Computed minimum direct gap and electron affinity of films with (0001) faces

For 8 films with (0001) faces we compute the minimum direct gap and electron affinity with PBE in SIESTA 5.4.2. The table gives the values. A relaxation with PBEsol precedes these calculations and fixes the structures.

```
crystal         crystal structure             film  minimum direct gap (eV)  electron affinity (eV)
Y2O3(0001)                   R-3c           14.9 Å                      3.0                    0.39
Sc2O3(0001)                  R-3c            4.7 Å                      3.1                    1.04
Al2O3(0001)                  R-3c            8.7 Å                      5.0                    1.64
CaMg2Sb2(0001)              P-3m1            7.5 Å                      1.9                    2.21
AlGaO3(0001)                  R-3            8.8 Å                      3.8                    2.85
GaInO3(0001)                  R-3            4.7 Å                      1.5                    3.79
Si3N4(0001)                P6_3/m            7.3 Å                      1.8                    3.86
GeSn(0001)                   R-3m  7.1 Å, H-capped                      0.3                    4.23
```

Al2O3(0001) gives the largest minimum direct gap, 5.0 eV. At the other end, GeSn(0001) gives 0.3 eV. Sorting by minimum direct gap, we find that the electron affinity mostly falls as the minimum direct gap rises. A case that does not fit is the comparison of Al2O3(0001) (minimum direct gap 5.0 eV, electron affinity 1.64 eV) with Y2O3(0001) (minimum direct gap 3.0 eV, electron affinity 0.39 eV), where the larger minimum direct gap is accompanied by a larger electron affinity. The mean minimum direct gap is 3.3 eV among the 5 crystals that contain oxygen and 1.3 eV among the others.